Surface energy, density of states near the Fermi level and work function for a set of films that contain titanium

Each row gives surface energy, density of states near the Fermi level and work function for one of 6 films that contain titanium. The values come from revPBE calculations in SIESTA 5.4.2.

| crystal | crystal structure | film | surface energy (J/m²) | DOS within 0.2 eV of the Fermi level (states/eV per atom) | work function (eV) |
|---|---|---|---|---|---|
| TiMo(010) | Cmmm | 6.9 Å | 2.2 | 1.33 | 4.08 |
| TiVSi4(010) | Amm2 | 3.5 Å | 2.0 | 1.23 | 4.36 |
| Ti2N(001) | rutile | 4.5 Å | 2.6 | 1.07 | 2.74 |
| TiSi(010) | Cmmm | 10.3 Å | 1.1 | 0.70 | 3.25 |
| TiZn2Ni2Au(110) | P4mm | 6.3 Å | 1.6 | 0.64 | 3.85 |
| TiN(110) | rock salt | 7.4 Å | 2.7 | 0.50 | 2.63 |

In most cases, the crystal with the higher density of states near the Fermi level also has the larger work function. An exception: Ti2N(001) has a higher density of states near the Fermi level than TiZn2Ni2Au(110) (1.07 states/eV per atom against 0.64 states/eV per atom), yet its work function of 2.74 eV is smaller than the 3.85 eV of TiZn2Ni2Au(110). TiMo(010) and TiN(110) mark the two ends of the density of states near the Fermi level range. The value is 1.33 states/eV per atom for TiMo(010) and 0.50 states/eV per atom for TiN(110).